## On the elastic constant C13 and bulk modulus of crystals of space group P3m1

For 14 crystals of space group P3m1, the elastic constant C13 and bulk modulus were calculated in UPET with PET-OMAD-S, and the table collects the results. These calculations did not show whether all of these crystals can be made, and some exist only on paper.

```
crystal       C13 (GPa)  bulk modulus (GPa)
Cd2PI                11                30.7
Zn2Cd4Te3Se3         31                46.8
ZnCd3TeSe3           35                50.5
Li2AlGa2As           26                51.6
Zn2CdHgSe4           39                55.1
Al2InAs3             34                62.0
Si3Ge3Sn2            35                62.8
Si5Ge4Sn3            34                63.4
LaYS3                50                64.4
GaInSbN              38                67.7
AlNiCu               78               142.6
ScAlGa4N6            98               173.3
MoSi4C5             107               214.2
TiTaCN              200               274.9
```

Where the bulk modulus was higher, the elastic constant C13 was usually higher too. Si5Ge4Sn3 and Zn2CdHgSe4 went against this. Si5Ge4Sn3 had the higher bulk modulus, 63.4 GPa against 55.1 GPa, but its elastic constant C13, 34 GPa, was lower than the 39 GPa of Zn2CdHgSe4.

Al2InAs3 and ZnCd3TeSe3 likewise departed from the tendency. With 62.0 GPa, Al2InAs3 had a higher bulk modulus than ZnCd3TeSe3, which had 50.5 GPa, but the elastic constant C13 of Al2InAs3 (34 GPa) was lower than that of ZnCd3TeSe3 (35 GPa). Averaged over the 3 crystals that contain nitrogen, the elastic constant C13 was 112 GPa, compared with 44 GPa for the others. At the top of the range in elastic constant C13 stood TiTaCN with 200 GPa, and at the bottom Cd2PI with 11 GPa.